This table reports calculated degree of spin polarisation near the Fermi level, lattice parameter a and maximum atomic spin moment for 12 crystals of space group P2/m. All values come from PBE+D3(BJ) calculations performed in GPAW 26.7.0.

```
crystal   degree of spin polarisation (%)  a (Å)  max. spin moment of an atom (μB)
FeCoO4                               86.3   4.80                              2.05
VPtS4                                75.5   5.10                              1.11
VPtSe2S2                             63.9   5.27                              1.22
VPtSe4                               60.3   5.34                              1.29
VBiSe4                               46.4   5.52                              0.65
HfVS4                                87.1   5.58                              1.02
VSbSe4                               42.6   5.60                              0.79
VInSe4                               29.8   5.62                              0.61
NbVSe4                               10.5   5.86                              0.91
HfVSe4                               70.3   5.93                              1.20
VBiTe4                               33.5   5.93                              1.14
TaVTe4                               13.1   6.31                              1.26
```

With a lattice parameter a of 6.31 Å, TaVTe4 stands at the top of the set. FeCoO4 stands at the bottom, with 4.80 Å. On the whole, a higher degree of spin polarisation near the Fermi level is accompanied by a smaller lattice parameter a. An exception is HfVSe4. Its degree of spin polarisation near the Fermi level (70.3 %) is higher than that of VSbSe4 (42.6 %), yet its lattice parameter a, 5.93 Å, is larger than the 5.60 Å of VSbSe4. Taking separately the 3 crystals that contain platinum, one finds a mean lattice parameter a of 5.24 Å for them and of 5.68 Å for the rest.